## Formation energy, volume per atom and net spin moment per atom of crystals of space group P-3m1 that contain boron

With PBE in VASP, the formation energy, volume per atom and net spin moment per atom were calculated for 10 crystals of space group P-3m1 that contain boron. The results are listed in the table. The mean atomic mass is not a result of the calculations. It follows from the formula.

\begin{tabular}{lrrrr}
\hline
crystal & formation energy (eV/atom) & volume per atom (Å³) & net moment per atom (μB) & mean atomic mass (u) \\
\hline
Co3B & 0.04 & 9.56 & 0.7 & 46.9 \\
V6BC3 & -0.41 & 10.36 & 0.0 & 35.2 \\
SrNi6B4 & -0.28 & 12.22 & 0.0 & 43.9 \\
Ta5FeB4 & -0.39 & 13.05 & 0.2 & 100.4 \\
SrMn6B4 & 0.10 & 13.26 & 1.1 & 41.9 \\
Ta5VB4 & -0.43 & 13.30 & 0.0 & 99.9 \\
Hg3Ru9BC2 & 0.37 & 14.00 & 0.3 & 103.1 \\
Hg3Ru9B2C & 0.35 & 14.13 & 0.3 & 103.0 \\
Ca3Mn7BC & 0.18 & 15.41 & 1.2 & 44.0 \\
Hf4Cr2BN & -0.27 & 15.80 & 0.5 & 105.3 \\
\hline
\end{tabular}

The formation energy ranges from −0.43 eV/atom for Ta5VB4 to 0.37 eV/atom for Hg3Ru9BC2. The net spin moment per atom and the formation energy tend to rise together. A larger net spin moment per atom is mostly found with a higher formation energy. Against this tendency, the formation energy of SrMn6B4 (0.10 eV/atom) is lower than that of Hg3Ru9BC2 (0.37 eV/atom), although SrMn6B4 has a larger net spin moment per atom (1.1 μB against 0.3 μB). A mean formation energy of 0.12 eV/atom is obtained for the 4 crystals that contain carbon. The remaining crystals give −0.21 eV/atom. These results do not establish that all of the crystals can be made. Some exist only on paper.